The table lists change in volume per atom and density of states near the Fermi level for 14 point defects in crystals that contain lanthanum, calculated with PBEsol in GPAW.

```
crystal,crystal structure,defect,change in volume (%),DOS within 0.4 eV of the Fermi level (states/eV per atom)
LaRhGe3,I4mm,16.7% Sb,4.84,0.335
LaFe2BiO6,R3,25% Ti,3.74,0.351
LaRu2P2,I4/mmm,25% Ag,3.13,0.679
LaCeFe2Si2,P4mm,"Ba-doped, cell of 24 atoms",2.39,1.389
LaCeRu4,F-43m,"Ba-doped, cell of 24 atoms",2.03,1.437
La2CuSi3,P-6m2,"Ba-doped, cell of 24 atoms",1.99,0.550
La2In8Co,P4/mmm,12.5% Pb,1.61,0.520
LaCrGe3,P6_3/mmc,25% Sr,0.66,0.351
LaS,rock salt,3.7% Se,0.39,0.498
LaCo2P2,I4/mmm,10% Cl,0.13,0.816
LaPt2Si2,P4/nmm,25% Pd,-0.04,0.483
Li3LaMn2,P6/mmm,"Y-doped, cell of 36 atoms",-1.01,0.817
LaRh2B2C,I4/mmm,"Lu-doped, cell of 30 atoms",-1.47,0.361
CsLaSi4,C222_1,25% K,-1.50,0.307
```

Change in volume per atom ranges from -1.50 % for CsLaSi4 with 25% K to 4.84 % for LaRhGe3 with 16.7% Sb. The table gives no clear connection between density of states near the Fermi level and change in volume per atom.